**Crystals of space group R-3c: lattice parameter c and volume per atom**

For 15 crystals of space group R-3c, the table gives the lattice parameter c and volume per atom as calculated with PET-MAD-S 1.6+D3(BJ) using UPET 0.3.1. The mean atomic mass is not a calculated result but follows from the formula.

\begin{tabular}{lrrr}
\hline
crystal & mean atomic mass (u) & c (Å) & volume per atom (Å³) \\
\hline
In2S3 & 65 & 17.62 & 21.9 \\
In2O3 & 56 & 14.52 & 12.6 \\
LaGaO3 & 51 & 13.30 & 11.6 \\
Rh2O3 & 51 & 13.76 & 10.5 \\
Ga2S3 & 47 & 16.54 & 17.9 \\
Y2O3 & 45 & 15.00 & 14.5 \\
Ga2O3 & 37 & 13.41 & 9.6 \\
CdCO3 & 34 & 16.21 & 11.4 \\
YAlO3 & 33 & 12.61 & 10.0 \\
LiNbO3 & 30 & 13.64 & 10.5 \\
ZnCO3 & 25 & 14.85 & 9.3 \\
AlF3 & 21 & 12.50 & 10.5 \\
Al2O3 & 20 & 12.95 & 8.4 \\
MgCO3 & 17 & 14.89 & 9.2 \\
AlH3 & 8 & 11.75 & 8.2 \\
\hline
\end{tabular}

In most cases, a crystal with a higher mean atomic mass also has a larger volume per atom. Ga2O3 runs against this: its mean atomic mass is higher than that of LiNbO3 (37 u against 30 u), yet its volume per atom is smaller (9.6 Å³ against 10.5 Å³). Rh2O3 and Y2O3 form a further exception: Rh2O3 has the higher mean atomic mass (51 u against 45 u), yet its volume per atom is smaller than that of Y2O3 (10.5 Å³ against 14.5 Å³).